**Computed density, mean nearest-neighbour distance and formation energy for crystals of three elements**

The following table summarizes the density, mean nearest-neighbour distance and formation energy calculated for 9 crystals of three elements, where every calculation used PBE in GPAW.

| crystal | density (g/cm³) | mean nearest-neighbour distance (Å) | formation energy (eV/atom) |
|---|---|---|---|
| MgHg2N2 (P-3m1) | 10.3 | 2.3221 | 0.63 |
| BaWO4 (I4_1/a) | 6.1 | 1.9595 | -2.66 |
| LiRu6P4 (P-6m2) | 8.1 | 2.4121 | -0.53 |
| MgZnTe2 (Cm) | 4.5 | 2.7089 | -0.66 |
| Ti2SiGe3 (C2) | 6.0 | 2.6169 | -0.44 |
| Ca2ZnGe (Fmmm) | 3.8 | 2.9629 | -0.42 |
| Ta2MoC3 (I4/mmm) | 12.5 | 2.1932 | -0.41 |
| Hf5GeN8 (Pm) | 8.2 | 2.0154 | -1.18 |
| LiMn2Se4 (spinel) | 4.9 | 2.5005 | -0.61 |

A smaller mean nearest-neighbour distance is mostly found in crystals whose density is higher. For MgHg2N2 and BaWO4 the tendency does not hold. With 10.3 g/cm³, the density of MgHg2N2 is higher than the 6.1 g/cm³ of BaWO4, yet its mean nearest-neighbour distance, 2.3221 Å, is larger than 1.9595 Å. A similar density, 6.1 g/cm³ for BaWO4 and 6.0 g/cm³ for Ti2SiGe3, does not imply a similar mean nearest-neighbour distance: the values are 1.9595 Å and 2.6169 Å.